Below are 10 crystals that contain selenium with their mean nearest-neighbour distance, formation energy and density. The values were calculated with PET-MAD-S 1.6, using UPET.

| crystal | mean nearest-neighbour distance (Å) | formation energy (eV/atom) | density (g/cm³) |
|---|---|---|---|
| Na5LiSe6 (P-62m) | 2.69 | -0.978 | 3.29 |
| MgCd4Te3Se2 (I-4m2) | 2.73 | -0.781 | 5.27 |
| Ta4GaTe4Se4 (F-43m) | 2.56 | -0.696 | 8.09 |
| Zn3Te2Se (I-4m2) | 2.56 | -0.670 | 5.53 |
| Cd10Te8SeS (Cm) | 2.76 | -0.604 | 5.59 |
| HgCdSe2 (P-4m2) | 2.67 | -0.510 | 6.67 |
| HgPb2SeS2 (P3m1) | 2.91 | -0.489 | 8.16 |
| Zn3Hg5Se4S4 (Cm) | 2.50 | -0.463 | 6.77 |
| Sn8Pb2Te5Se5 (Cm) | 2.99 | -0.395 | 6.45 |
| CdAg2SnSe2S2 (P1) | 2.47 | -0.357 | 5.23 |

The mean nearest-neighbour distance ranges from 2.47 Å for CdAg2SnSe2S2 to 2.99 Å for Sn8Pb2Te5Se5. I see no clear link between the mean nearest-neighbour distance and the density here. Na5LiSe6 and HgCdSe2 have nearly the same mean nearest-neighbour distance (2.69 Å and 2.67 Å) but clearly different densities (3.29 g/cm³ and 6.67 g/cm³).